Table of calculated distance to the site's neighbours and substitution energy: indium-doped crystals

Using VASP with PBEsol, we calculated the distance to the site's neighbours and substitution energy of 9 indium-doped crystals. The table summarizes the values.

```
crystal    crystal structure                                                                 defect  mean distance to neighbours (Å)  substitution energy (eV)
GeSn3O8                 Immm                                             In-doped, cell of 24 atoms                           2.1272                      2.32
Ge3N4                  Fd-3m                                             In-doped, cell of 28 atoms                           2.0681                      2.16
SnSiO4                  Cmmm                                             In-doped, cell of 24 atoms                           2.1319                      2.03
MgZnO2                    Cm  In-doped, −1.5% biaxial strain in the (10-10) plane, cell of 36 atoms                           2.0968                      1.14
TaSiC2                  P3m1                                             In-doped, cell of 48 atoms                           2.2128                      1.06
Si3Sn2C                 P3m1                                             In-doped, cell of 24 atoms                           2.6760                      0.59
GaAlAs2                  R3m                                             In-doped, cell of 28 atoms                           2.6004                      0.57
SnPb                    R-3m                                             In-doped, cell of 32 atoms                           3.3744                     -0.13
Ge2Sb2Te5                 Cm                                             In-doped, cell of 36 atoms                           3.0361                     -0.34
```

In most cases, a higher substitution energy goes together with a smaller distance to the site's neighbours. One exception: In-doped GeSn3O8 has a higher substitution energy than In-doped Ge3N4 (2.32 eV against 2.16 eV), while the distance to the site's neighbours of In-doped GeSn3O8 is larger (2.1272 Å against 2.0681 Å). The distance to the site's neighbours ranges from 2.0681 Å for In-doped Ge3N4 to 3.3744 Å for In-doped SnPb. Taking the 3 crystals that contain oxygen as one group, their mean distance to the site's neighbours is 2.1186 Å. The remaining crystals have a mean of 2.6613 Å. All defects considered here are neutral. Their energies refer to atoms exchanged with the pure elements.